Calculated density and mean nearest-neighbour distance of crystals that contain platinum

Calculations with LDA+SOC, carried out in the unnamed code, gave the density and mean nearest-neighbour distance of 7 crystals that contain platinum shown in the table. Unlike the other columns, the mean atomic mass was derived from the chemical formula rather than from the calculations.

| crystal | structure | mean atomic mass (u) | density (g/cm³) | mean nearest-neighbour distance (Å) |
|---|---|---|---|---|
| PtPb2 | fluorite | 203.2 | 13.900 | 2.870 |
| AlPt3 | I4/mcm | 153.1 | 17.829 | 2.608 |
| In2Pt | antifluorite | 141.6 | 11.240 | 2.731 |
| HfPtSe2S2 | P2/m | 99.3 | 7.940 | 2.461 |
| PtSnSe2S2 | P2/m | 89.3 | 7.100 | 2.452 |
| ZrPtSe2S2 | P2/m | 84.7 | 6.806 | 2.470 |
| TiPtSe2S2 | P2/m | 77.5 | 6.736 | 2.432 |

Crystals with a larger mean nearest-neighbour distance generally had a higher mean atomic mass, although the trend was not strict. The trend was broken by In2Pt and AlPt3: although the mean nearest-neighbour distance was larger for In2Pt (2.731 Å) than for AlPt3 (2.608 Å), the mean atomic mass of In2Pt was lower, at 141.6 u against 153.1 u. In the series TiPtSe2S2 2.432 Å, ZrPtSe2S2 2.470 Å, HfPtSe2S2 2.461 Å, where only one element changed down a group, the mean nearest-neighbour distance did not change monotonically. The mean nearest-neighbour distance was largest for PtPb2 (2.870 Å) and smallest for TiPtSe2S2 (2.432 Å).